Calculated values of the distance to the site's neighbours and change in volume per atom for 12 point defects in crystals that contain copper are collected in the table. The calculations used SevenNet-l3i5 in SevenNet.

```
crystal     crystal structure                      defect  mean distance to neighbours (Å)  change in volume (%)
AlCu3                  P2_1/m                    12.5% Zn                            2.640                −0.148
Cr4AlCuTe8              F-43m  Cl-doped, cell of 28 atoms                            3.105                 0.882
Ni5Cu3                 I4/mmm                    16.7% Mn                            2.497                 0.222
CaCuP                P6_3/mmc  Au-doped, cell of 24 atoms                            2.474                 2.121
CuBi2                  I4/mcm  Ag-doped, cell of 24 atoms                            3.104                 1.461
NiCuPd4Sn2               Pmmm                    12.5% Pt                            2.800                −0.025
AlNiCuMo                 P4mm                    12.5% Ag                            2.766                 1.896
InCoCuSb               Pmn2_1                      25% As                            2.494                −2.860
CuI               zinc blende   S-doped, cell of 32 atoms                            2.212                −2.003
Na3CuO2                  R-3c  Pt-doped, cell of 24 atoms                            1.934                 2.773
CdCuGe                   Ima2  Bi-doped, cell of 24 atoms                            2.934                 3.211
MgCuP                    Pnma                      25% Se                            2.772                 4.399
```

At the top of the range of change in volume per atom is MgCuP with 25% Se with 4.399 %. At the bottom is InCoCuSb with 25% As with −2.860 %. Sorting by change in volume per atom does not bring the distance to the site's neighbours into any recognisable order for this set.